Crystals of space group P3m1 that contain nitrogen: computed effective hole mass and lattice parameter a

For 9 crystals of space group P3m1 that contain nitrogen, the effective hole mass and lattice parameter a were obtained from LDA calculations carried out in SIESTA, and the results are compiled below.

```
crystal	hole mass (mₑ)	a (Å)
Al2InB3N6	1.1	2.884
Al5GaN6	0.8	3.100
ZnSiN2	0.7	3.020
Al2GaN3	0.7	3.112
ScAlInN3	0.7	3.104
Sc3Al2InN6	0.6	3.304
YScGaN3	0.6	3.212
AlGa2N3	0.5	3.130
AlIn3N4	0.2	3.412
```

Crystals with a larger lattice parameter a tend to show a smaller effective hole mass. An exception is provided by Sc3Al2InN6 and AlGa2N3: Sc3Al2InN6 has the larger lattice parameter a (3.304 Å against 3.130 Å), yet its effective hole mass is larger (0.6 mₑ against 0.5 mₑ). The effective hole masses range from 0.2 mₑ for AlIn3N4 to 1.1 mₑ for Al2InB3N6.